**Data set of densities of states near the Fermi level for crystals that contain sulfur**

For 11 crystals that contain sulfur, the table reports the densities of states near the Fermi level. These are calculated values: FLEUR was used with WC throughout. The crystal structures had been relaxed with PBE before these calculations were made. The mean atomic mass in the table is not a result of the calculations. It follows directly from the chemical formula.

```
crystal,structure,mean atomic mass (u),DOS within 0.2 eV of the Fermi level (states/eV per atom)
Y4PS3,Pm-3m,60.3,0.366
Zn4Bi2S,P4/mmm,101.6,0.402
YS,rock salt,60.5,0.457
Zn4Sb2S,P4/mmm,76.7,0.366
HfAgS2,R3m,87.6,0.411
V3S2,R32,43.4,1.224
Zn3SnS4,P4/mmm,55.4,0.167
Hg2TeS,P4/mmm,140.2,0.515
ZrAgS2,R3m,65.8,0.417
MnS,rock salt,43.5,0.541
FeCu2SnS4,I-42m,53.7,0.365
```

Of all crystals in the table, V3S2 has the highest density of states near the Fermi level (1.224 states/eV per atom) and Zn3SnS4 the lowest (0.167 states/eV per atom). Comparing the density of states near the Fermi level with the mean atomic mass across the table, no clear pattern appears.